The table below gives the density of states near the Fermi level, surface energy and work function of 12 films that contain molybdenum. All values come from PBE calculations carried out in VASP.

| crystal | crystal structure | film | DOS within 0.2 eV of the Fermi level (states/eV per atom) | surface energy (J/m²) | work function (eV) |
|---|---|---|---|---|---|
| WMo(100) | Cmmm | 4.8 Å | 2.00 | 3.782 | 4.10 |
| Co3Mo(10-10) | P6_3/mmc | 4.4 Å | 1.22 | 2.686 | 4.60 |
| VPt4Mo(100) | C2/m | 8.4 Å | 1.17 | 2.235 | 5.30 |
| WMoSi4(010) | Pmmn | 3.9 Å | 1.17 | 2.341 | 4.49 |
| W3MoSi8(010) | Cmmm | 3.9 Å | 1.12 | 2.356 | 4.50 |
| MnMo(100) | Cmmm | 7.8 Å | 1.09 | 2.497 | 3.77 |
| TaWMo2(010) | Cmm2 | 6.8 Å | 0.96 | 2.904 | 4.68 |
| Ni3Mo(100) | Pmmn | 8.5 Å | 0.95 | 2.229 | 4.98 |
| NbW2Mo3(010) | Amm2 | 6.8 Å | 0.93 | 2.973 | 4.67 |
| NbW2Mo2(010) | Cm | 9.0 Å | 0.80 | 2.894 | 4.56 |
| Al5Mo(10-10) | P6_322 | 4.3 Å | 0.68 | 1.825 | 4.40 |
| WMoN2(11-20) | P6_3/mmc | 4.3 Å | 0.55 | 2.398 | 4.16 |

Knowing the surface energy of a crystal in this table tells little about its density of states near the Fermi level. The density of states near the Fermi level spans a range from 0.55 states/eV per atom for WMoN2(11-20) to 2.00 states/eV per atom for WMo(100).